**Computed Poisson's ratio, effective electron mass, isotopically pure lattice thermal conductivity at 300 K and Young's modulus of crystals that contain nitrogen**

I calculated the Poisson's ratio, effective electron mass, isotopically pure lattice thermal conductivity at 300 K and Young's modulus of 6 crystals that contain nitrogen with PBEsol in VASP 6.6.1. The results are in the table.

```
crystal	structure	Poisson's ratio	electron mass (mₑ)	lattice thermal conductivity at 300 K, single isotopes (W/(m K))	Young's modulus (GPa)
MgSnN2	R-3m	0.2062	0.17	17	299
ScInN2	I4_1/amd	0.2538	0.21	12	287
AlGaPN	Pmc2_1	0.2740	0.22	34	168
Y2ScGaN4	R-3m	0.3002	0.31	4	224
AlBN2	P3m1	0.2642	0.49	32	358
ZnCN2	R-3m	0.3781	0.69	5	90
```

ZnCN2 has the largest effective electron mass in the table (0.69 mₑ). The smallest effective electron mass belongs to MgSnN2 (0.17 mₑ). There is a tendency for the effective electron mass to be larger in crystals whose Poisson's ratio is higher. AlGaPN and AlBN2 go against this. The Poisson's ratio of AlGaPN is higher (0.2740 against 0.2642), but its effective electron mass is smaller (0.22 mₑ against 0.49 mₑ).